The table lists the calculated formation energy and lattice parameter a of 6 crystals of space group P-6 that contain bromine. All values were obtained with PBEsol in VASP 6.6.1.

| crystal | formation energy (eV/atom) | a (Å) |
|---|---|---|
| Mg4AsBr4Cl | -1.3027 | 7.66 |
| La2I3Br3 | -1.9852 | 8.28 |
| LaYBr6 | -2.1107 | 7.93 |
| LaYBr3Cl3 | -2.2578 | 7.61 |
| La2Br3Cl3 | -2.3496 | 7.65 |
| La2Br3F3 | -3.1149 | 7.02 |

The lattice parameter a is largest for La2I3Br3, at 8.28 Å, and smallest for La2Br3F3, at 7.02 Å. Ordering the crystals by lattice parameter a shows that the formation energy is generally higher where the lattice parameter a is larger.

The tendency does not hold for La2I3Br3 compared with Mg4AsBr4Cl. Although the lattice parameter a of La2I3Br3 is larger, at 8.28 Å against 7.66 Å, its formation energy of -1.9852 eV/atom is lower than the -1.3027 eV/atom of Mg4AsBr4Cl. A similar lattice parameter a does not imply a similar formation energy: Mg4AsBr4Cl has 7.66 Å and -1.3027 eV/atom, LaYBr3Cl3 has 7.61 Å and -2.2578 eV/atom.